**Computed values of band gaps for crystals of space group I4_1/amd**

The following table gives 6 crystals of space group I4_1/amd together with their band gaps, as obtained from LDA calculations run in PySCF. The structures themselves come from an earlier relaxation with PBEsol, not from the method used for the properties. Do not mistake the mean atomic mass for a computed property, because it comes straight from the formula of each crystal.

\begin{tabular}{lrr}
\hline
crystal & mean atomic mass (u) & band gap (eV) \\
\hline
Sn & 119 & 0.00 \\
HfO2 & 70 & 4.12 \\
HfSiO4 & 45 & 5.55 \\
GeO2 & 35 & 2.17 \\
ZrSiO4 & 31 & 4.50 \\
Si & 28 & 0.00 \\
\hline
\end{tabular}

If you compare the band gap with the mean atomic mass crystal by crystal, no clear trend appears.